**Table: elastic constant C44, elastic constant C33 and mean nearest-neighbour distance for crystals of space group P6_3/mmc**

We calculate elastic constant C44, elastic constant C33 and mean nearest-neighbour distance for 7 crystals of space group P6_3/mmc with LDA, using the unnamed code, and list them below. The mean atomic mass is not a calculated result. It follows from the formula.

| crystal | C44 (GPa) | C33 (GPa) | mean atomic mass (u) | mean nearest-neighbour distance (Å) |
|---|---|---|---|---|
| ScAlO3 | 142.57 | 327.9 | 24.0 | 1.894 |
| NbPbS2 | 7.21 | 216.4 | 91.1 | 2.551 |
| TaPbS2 | 7.31 | 210.7 | 113.1 | 2.552 |
| Al | 27.04 | 123.5 | 27.0 | 2.819 |
| Na2MgZn | 8.07 | 28.2 | 33.9 | 2.921 |
| Na2MgHg | 7.71 | 33.1 | 67.7 | 2.964 |
| Na2MgCd | 5.77 | 27.4 | 45.7 | 3.013 |

At the top in elastic constant C33 stands ScAlO3 with 327.9 GPa, at the bottom Na2MgCd with 27.4 GPa. As a rule, where the elastic constant C33 is higher, the mean nearest-neighbour distance is smaller. Compare Na2MgHg with Na2MgZn: the elastic constant C33 of Na2MgHg is higher at 33.1 GPa (against 28.2 GPa), but its mean nearest-neighbour distance of 2.964 Å is larger than the 2.921 Å of Na2MgZn. Crystals that contain sodium (3 in the table) average 29.6 GPa in elastic constant C33, against 219.6 GPa for the others. Down one group, the elastic constant C33 shows no steady trend: Na2MgZn 28.2 GPa, Na2MgCd 27.4 GPa, Na2MgHg 33.1 GPa.